# Mean nearest-neighbour distance and minimum direct gap of crystals of space group P6_3/mmc

For 8 crystals of space group P6_3/mmc, the mean nearest-neighbour distance and minimum direct gap were calculated with CP2K at the revPBE+D3(BJ) level and are given in the table.

```json
[
  {"crystal": "C", "mean nearest-neighbour distance (Å)": 1.533, "minimum direct gap (eV)": 5.121},
  {"crystal": "AlInO3", "mean nearest-neighbour distance (Å)": 1.940, "minimum direct gap (eV)": 2.659},
  {"crystal": "InSe", "mean nearest-neighbour distance (Å)": 2.661, "minimum direct gap (eV)": 0.434},
  {"crystal": "AlInS3", "mean nearest-neighbour distance (Å)": 2.396, "minimum direct gap (eV)": 1.408},
  {"crystal": "AlN", "mean nearest-neighbour distance (Å)": 1.884, "minimum direct gap (eV)": 3.741},
  {"crystal": "InTe", "mean nearest-neighbour distance (Å)": 2.820, "minimum direct gap (eV)": 0.431},
  {"crystal": "GaSe", "mean nearest-neighbour distance (Å)": 2.456, "minimum direct gap (eV)": 0.883},
  {"crystal": "GaS", "mean nearest-neighbour distance (Å)": 2.335, "minimum direct gap (eV)": 1.623}
]
```

- The minimum direct gap ranges from 0.431 eV for InTe to 5.121 eV for C.
- Ranked by minimum direct gap, the crystals stand in precisely the reverse order of their ranking by mean nearest-neighbour distance.
- Of the crystals in the table, 4 contain indium. Their mean minimum direct gap is 1.233 eV, while that of the others is 2.842 eV.